## Minimum direct gaps for a set of crystals of space group Imm2 that contain oxygen

Here are the minimum direct gaps I calculated for 8 crystals of space group Imm2 that contain oxygen, using r2SCAN as implemented in the unnamed code. The geometries come from an earlier relaxation with PBEsol, not from these calculations. The column with the mean atomic mass needs no calculation, as it is fixed by the formula.

```
crystal    minimum direct gap (eV)  mean atomic mass (u)
Si2GeSnO8                    3.407                 31.29
MgZn2O3                      1.982                 33.84
KYNiO3                       0.866                 39.12
Zn2GeO3                      1.109                 41.90
KYPdO3                       1.296                 47.07
Zn2CdO3                      0.563                 48.53
Zn2SnO3                      0.201                 49.58
Nb2CO                        0.458                 53.46
```

No crystal in the table has a minimum direct gap above that of Si2GeSnO8, which is 3.407 eV, or below that of Zn2SnO3, which is 0.201 eV. The minimum direct gap and the mean atomic mass broadly run against each other here, so that a larger minimum direct gap usually comes with a lower mean atomic mass. KYPdO3 and KYNiO3 go against the trend. With a minimum direct gap of 1.296 eV, KYPdO3 lies above KYNiO3 at 0.866 eV, while its mean atomic mass is higher, at 47.07 u against 39.12 u.